We calculated the band gap and effective hole mass of 6 crystals that contain aluminium with PBE, using the unnamed plane-wave code. The table collects the results.

| crystal | structure | band gap (eV) | hole mass (mₑ) |
|---|---|---|---|
| Al2B2AsP3 | Amm2 | 0.38 | 0.291 |
| Al3GaSe6 | R3 | 0.42 | 0.499 |
| YAlIn2N4 | Cm | 0.68 | 1.929 |
| Al2GaInAs2P2 | P3m1 | 0.75 | 0.281 |
| AlGa4In3P8 | Pm | 1.01 | 0.187 |
| Al2GaIn3P6 | P1 | 1.30 | 0.226 |

Crystals with a larger band gap mostly have a smaller effective hole mass. Compare YAlIn2N4 and Al2B2AsP3. The band gap of YAlIn2N4 is larger, 0.68 eV against 0.38 eV, but its effective hole mass is larger: 1.929 mₑ against 0.291 mₑ. The band gap ranges from 0.38 eV for Al2B2AsP3 up to 1.30 eV for Al2GaIn3P6.